## Computed degree of spin polarisation near the Fermi level, lattice parameter a and maximum atomic spin moment in crystals of space group P4/nmm that contain germanium

Shown below are 8 crystals of space group P4/nmm that contain germanium with their degree of spin polarisation near the Fermi level, lattice parameter a and maximum atomic spin moment. All values were calculated with PBEsol using the unnamed plane-wave code.

```
crystal,degree of spin polarisation (%),a (Å),max. spin moment of an atom (μB)
ThCo2Ge2,7.3,4.0780,0.19
LaMnGe,70.6,4.0572,2.00
MnInGe,10.5,4.0475,2.25
MnAlGe,45.9,3.8480,1.80
MgMnGe,16.4,3.8283,1.96
MnZnGe,15.4,3.7633,1.93
NbNiGe2,5.3,3.6521,0.24
NiRuGe,21.3,3.5490,0.48
```

Knowing the maximum atomic spin moment of a crystal in this table says little about its lattice parameter a. The largest lattice parameter a in the table belongs to ThCo2Ge2 (4.0780 Å), the smallest to NiRuGe (3.5490 Å).